### Results for films that contain tungsten, density of states near the Fermi level and work function

All 13 films that contain tungsten in the table were run through VASP 6.6.1 with PBEsol to obtain their density of states near the Fermi level and work function.

<table>
<tr><th>crystal</th><th>crystal structure</th><th>film</th><th>DOS within 0.2 eV of the Fermi level (states/eV per atom)</th><th>work function (eV)</th></tr>
<tr><td>W11Mo2(001)</td><td>–</td><td>8 Å, Mo at the surface</td><td>0.82</td><td>4.4</td></tr>
<tr><td>WMo2N3(11-20)</td><td>P-6m2</td><td>8.5 Å</td><td>0.58</td><td>4.4</td></tr>
<tr><td>Nb2W(001)</td><td>–</td><td>10 Å, Nb at the surface</td><td>1.32</td><td>3.9</td></tr>
<tr><td>Ti2W7(001)</td><td>–</td><td>14 Å, Ti at the surface</td><td>0.82</td><td>3.5</td></tr>
<tr><td>RuWMo(010)</td><td>–</td><td>9 Å, Ru at the surface</td><td>1.16</td><td>4.9</td></tr>
<tr><td>HfWO4(100)</td><td>Cmmm</td><td>13.5 Å</td><td>0.36</td><td>4.7</td></tr>
<tr><td>W2Mo(10-10)</td><td>CdI2 type</td><td>11.6 Å</td><td>0.67</td><td>4.4</td></tr>
<tr><td>Ti2NbWO8(001)</td><td>Immm</td><td>6.8 Å</td><td>0.92</td><td>4.7</td></tr>
<tr><td>W7Mo2(001)</td><td>–</td><td>14 Å, Mo at the surface</td><td>0.68</td><td>4.0</td></tr>
<tr><td>TaW3(010)</td><td>Cmmm</td><td>9.0 Å</td><td>0.69</td><td>4.9</td></tr>
<tr><td>W2Mo3Si10(100)</td><td>–</td><td>8 Å, W at the surface</td><td>0.57</td><td>5.0</td></tr>
<tr><td>Zr3TiW2C6(11-20)</td><td>–</td><td>9 Å, Ti at the surface</td><td>0.38</td><td>3.2</td></tr>
<tr><td>V3WC2(10-10)</td><td>–</td><td>10 Å, W at the surface</td><td>0.58</td><td>4.1</td></tr>
</table>

Knowing the density of states near the Fermi level of a crystal here says little about its work function. Similar density of states near the Fermi level does not mean similar work function here. W7Mo2(001) (0.68 states/eV per atom) and TaW3(010) (0.69 states/eV per atom) reach 4.0 eV and 4.9 eV respectively.